Calculated work function and density of states near the Fermi level of films with (110) faces

We calculate the work function and density of states near the Fermi level of 10 films with (110) faces with PBE in ABINIT 10.8.3, and the table below gives the results.

\begin{tabular}{lrrrr}
\hline
crystal & crystal structure & film & work function (eV) & DOS within 0.2 eV of the Fermi level (states/eV per atom) \\
\hline
SrSi2(110) & I4\_1/amd & 6.3 Å & 3.3 & 0.4 \\
Li(110) & bcc & 7.3 Å & 3.3 & 0.5 \\
Sn(110) & fcc & 6.8 Å & 4.0 & 0.4 \\
PtSn4(110) & Ccce & 8.5 Å & 4.1 & 0.5 \\
TaC(110) & rock salt & 4.8 Å & 4.2 & 0.7 \\
TiNbRu2(110) & – & 9 Å, Nb at the surface & 4.5 & 0.6 \\
TiRu(110) & – & 9 Å, Ti at the surface & 4.5 & 0.7 \\
TiTaRu2(110) & – & 9 Å, Ta at the surface & 4.7 & 0.6 \\
Ta(110) & bcc & 14.1 Å & 4.7 & 1.3 \\
Pt(110) & fcc & 8.4 Å & 5.4 & 2.1 \\
\hline
\end{tabular}

Sorting the rows by work function shows that the density of states near the Fermi level mostly grows along with it, so a larger work function tends to mean a higher density of states near the Fermi level. The tendency does not hold for TiTaRu2(110) and TaC(110). Although TiTaRu2(110) has the larger work function of the two, 4.7 eV against 4.2 eV, its density of states near the Fermi level of 0.6 states/eV per atom is lower than the 0.7 states/eV per atom of TaC(110).